Calculated values (PET-OMat-S, UPET 0.3.1) of the Young's modulus and elastic constant C12 are listed for 9 crystals that contain aluminium.

| crystal | structure | Young's modulus (GPa) | C12 (GPa) |
|---|---|---|---|
| AlGaIn2Sb4 | P3m1 | 53.06 | 29.1 |
| Ca2NbAlS6 | R3 | 56.59 | 40.5 |
| Mn4AlCuSe8 | F-43m | 57.41 | 57.6 |
| Al4InSb2As3 | R3m | 76.87 | 34.5 |
| TiAl3Cu | P3m1 | 118.40 | 56.4 |
| ZrAl2Cu | P4/nmm | 131.25 | 80.3 |
| Al8Pt5Ru3 | Pm-3m | 162.81 | 173.9 |
| Al3Cu2Ru | P4/mmm | 185.18 | 110.3 |
| Mn6AlCuC2 | P4/mmm | 190.76 | 60.2 |

The elastic constant C12 tends to be higher where the Young's modulus is higher. An exception: the Young's modulus of Mn6AlCuC2 is higher than that of Al8Pt5Ru3 (190.76 GPa against 162.81 GPa), but its elastic constant C12 is lower (60.2 GPa against 173.9 GPa).

These calculations do not show whether all of these crystals can be made. Some of them exist only on paper.